**Overview of point defects in crystals that contain phosphorus with calculated change in volume per atom, distance to the site's neighbours and density of states near the Fermi level**

We calculate the change in volume per atom, distance to the site's neighbours and density of states near the Fermi level of 17 point defects in crystals that contain phosphorus with r2SCAN, using VASP, and collect the values in the table below.

```
crystal	crystal structure	defect	change in volume (%)	mean distance to neighbours (Å)	DOS within 0.4 eV of the Fermi level (states/eV per atom)
TaWMo2P4	Amm2	8.33% S	0.0	2.470	0.440
LaNi2P2	I4/mmm	25% S	5.0	2.465	0.644
In3Sb2P	P3m1	Te-doped, cell of 24 atoms	1.5	2.927	0.120
In3AsPN	P3m1	11.1% O	1.4	2.534	0.075
ZrOsP	P-62m	16.7% Ta	-1.3	2.959	0.400
WMoSb2P2	Cm	12.5% Te	0.3	2.725	0.267
Nb4AsP3	C2	8.33% O	-1.6	2.488	0.272
Ga2SbP	R3m	12.5% Cd	1.6	2.627	0.144
CuPdP	P-62m	16.7% S	1.4	2.585	0.405
AlIn3PN3	P3m1	Pb-doped, cell of 32 atoms	1.6	2.320	0.131
MoP	WC type	Te-doped, cell of 36 atoms	2.2	2.600	0.369
In3AsP2	P-3m1	C-doped, cell of 24 atoms	-2.2	2.461	0.445
YP	rock salt	12.5% Zr	-3.2	2.739	0.140
Al2In2PN3	Pmm2	8.33% Ge	4.7	2.378	0.108
Y2PCl3	P4/mmm	S-doped, cell of 24 atoms	-0.7	2.815	0.101
InBP2	P3m1	Ge-doped, cell of 36 atoms	-1.5	2.333	0.162
SrSnP	P4/nmm	12.5% Sb	0.1	2.458	0.251
```

Of all entries, LaNi2P2 with 25% S reaches the highest density of states near the Fermi level (0.644 states/eV per atom), while In3AsPN with 11.1% O shows the lowest (0.075 states/eV per atom). Across these crystals, knowing the change in volume per atom tells little about the density of states near the Fermi level. Among the 3 crystals that contain nitrogen, the mean density of states near the Fermi level is 0.105 states/eV per atom, against 0.297 states/eV per atom for all other entries.